## Crystals that contain gallium compared by elastic constant C11 and band gap

Calculated values of elastic constant C11 and band gap are tabulated for 7 crystals that contain gallium. The method is r2SCAN and the unnamed program. These results say nothing about whether every crystal listed can actually be made. Some of them exist only on paper.

| crystal | C11 (GPa) | band gap (eV) |
|---|---|---|
| Li2GaPt (F-43m) | 111.5 | 0.00 |
| Ga2InAs3 (P6_3mc) | 119.2 | 0.29 |
| Ga4SbAs2P (P3m1) | 129.3 | 0.00 |
| Al5GaAs3N3 (P3m1) | 172.8 | 0.00 |
| Ti2GaNi2P (R3m) | 283.9 | 0.66 |
| GaN (rock salt) | 369.0 | 1.16 |
| Ga3AlN4 (R-3m) | 542.5 | 1.94 |

Crystals with a higher elastic constant C11 mostly have a larger band gap as well. The tendency does not hold for Al5GaAs3N3 and Ga2InAs3. Although Al5GaAs3N3 has the higher elastic constant C11 of the two (172.8 GPa, 119.2 GPa), its band gap of 0.00 eV is smaller than the 0.29 eV of Ga2InAs3. Crystals that contain arsenic (3 of them) have an average band gap of 0.10 eV, and the others one of 0.94 eV.